All 9 crystals that contain barium in the table were calculated in UPET 0.3.1 with PET-MAD-S 1.6, and the density and mean nearest-neighbour distance given are the resulting values.

| crystal | structure | density (g/cm³) | mean nearest-neighbour distance (Å) |
|---|---|---|---|
| BaHfPt2Bi2 | R3m | 11.197 | 2.810 |
| BaW6O18 | P6mm | 7.074 | 1.941 |
| BaNiS2 | P4/nmm | 4.998 | 2.522 |
| BaS2 | I4/mmm | 3.928 | 2.493 |
| BaSiGe | I4_1md | 4.896 | 2.708 |
| BaPd2 | cubic Laves | 9.056 | 2.994 |
| BaWO4 | I4_1/a | 6.340 | 1.944 |
| PaBa2YO6 | Fm-3m | 6.744 | 2.361 |
| Ba3GaN3 | P6_3/m | 5.469 | 2.232 |

We see no consistent pattern between the mean nearest-neighbour distance and the density among these entries. In this set, BaS2 has the lowest density, at 3.928 g/cm³, and BaHfPt2Bi2 the highest density, at 11.197 g/cm³.